Films with (110) faces that contain ruthenium and their density of states near the Fermi level and work function

Here we collect 11 films with (110) faces that contain ruthenium. For each one the table gives the density of states near the Fermi level and work function, calculated with PBEsol using VASP 6.6.1.

| crystal | crystal structure | film | DOS within 0.2 eV of the Fermi level (states/eV per atom) | work function (eV) |
|---|---|---|---|---|
| Ru(110) | fcc | 6.7 Å | 1.2 | 4.5 |
| V3PtRu2(110) | – | 13 Å, Pt at the surface | 1.1 | 5.1 |
| Al6Co4Ni5Ru5(110) | – | 10 Å, Co at the surface | 0.9 | 5.1 |
| TiAlRu2(110) | Heusler | 8.5 Å | 0.7 | 4.7 |
| Ti4Al6Ni5Ru5(110) | – | 10 Å, Ti at the surface | 0.7 | 4.8 |
| ZrRu(110) | CsCl type | 13.7 Å | 0.6 | 4.2 |
| NiRu2Si2Ge(110) | P4/mmm | 6.3 Å | 0.5 | 4.9 |
| Zr5Pt2Ru3(110) | – | 11 Å, Pt at the surface | 0.4 | 3.9 |
| Al6Ni5Ru5Ge4(110) | – | 10 Å, Ge at the surface | 0.4 | 4.8 |
| TiRu2Si(110) | – | 15 Å, Si at the surface | 0.3 | 4.4 |
| RuOsB4(110) | Pmm2 | 12.2 Å | 0.3 | 5.5 |

We do not see any clear link between density of states near the Fermi level and work function for these crystals. RuOsB4(110) comes out on top in work function, at 5.5 eV, while Zr5Pt2Ru3(110) sits at the bottom with 3.9 eV.